# Crystals that contain aluminium: effective electron mass and minimum direct gap

Calculations with Quantum ESPRESSO at the PBE+D3(BJ) level have now been completed for 8 crystals that contain aluminium, and the table gives their effective electron mass and minimum direct gap. As input, the calculations used structures previously relaxed with PBEsol. The mean atomic mass is not a calculated result but follows from the formula.

```
crystal	structure	electron mass (mₑ)	mean atomic mass (u)	minimum direct gap (eV)
LuAlGa2O6	Cm	0.33	43.7	3.036
Al5GaN6	P31m	0.29	24.1	3.768
Al2GaP3	P3m1	0.34	36.1	2.105
Al2CuAgSe4	I-4	0.12	67.7	0.977
Al3As2P	P3m1	0.33	43.6	2.145
Al3InO6	R3	0.36	29.2	3.814
AlN	wurtzite	0.30	20.5	4.165
Al2AsP	R3m	0.32	40.0	2.203
```

At 0.36 mₑ, the effective electron mass of Al3InO6 is the largest in the set, while Al2CuAgSe4 comes lowest with 0.12 mₑ. Across these crystals, effective electron mass does not follow minimum direct gap in any obvious way.